Below are the maximum atomic spin moment and band gap of 6 crystals that contain nickel. We calculated them with RPBE, using VASP. The structures were relaxed beforehand with PBEsol. One column is different: the mean atomic mass is taken from the formula, not from the calculations. RPBE usually gives band gaps that are smaller than those measured. These results say nothing about whether each crystal can actually be made. Some of them exist only on paper.

| crystal | max. spin moment of an atom (μB) | band gap (eV) | mean atomic mass (u) |
|---|---|---|---|
| TiNi4SiO8 (F-43m) | 1.522 | 1.002 | 31.34 |
| TiNi4GeO8 (F-43m) | 1.532 | 0.748 | 34.52 |
| TiNi4SnO8 (F-43m) | 1.539 | 0.517 | 37.81 |
| TiNi4PbO8 (F-43m) | 1.512 | 0.000 | 44.13 |
| Y2MnCo2Ni (Pmma) | 2.325 | 0.000 | 68.22 |
| Mn2NiAuSb2 (R3m) | 4.024 | 0.000 | 101.51 |

Down one group of the periodic table the band gap falls step by step: TiNi4SiO8 1.002 eV, TiNi4GeO8 0.748 eV, TiNi4SnO8 0.517 eV, TiNi4PbO8 0.000 eV. Here band gap and mean atomic mass mostly move in opposite directions. A larger band gap usually comes with a lower mean atomic mass.